Band gaps for a set of crystals of space group I-4

The band gaps shown below were computed for 8 crystals of space group I-4 using PBE in FLEUR. The mean atomic mass listed in the table follows from the formula alone and was not computed.

```
crystal,mean atomic mass (u),band gap (eV)
ZrHfV4H8,34.40,0.00
Mg2SiSnP4,39.91,1.64
ZrHfGe2O8,45.25,3.92
AlGaIn2N4,47.80,0.87
GaTlCu2S4,66.18,0.00
Cu2ZnSnSe4,78.38,0.00
AlGaAg2Te4,102.86,0.57
Ga2HgTe4,121.49,0.67
```

There is no evident connection here between the band gap and the mean atomic mass. One should expect band gaps obtained with PBE to be smaller, in most cases, than measured band gaps. Calculations of this kind do not show whether all of these crystals can be made, and some of them exist only on paper.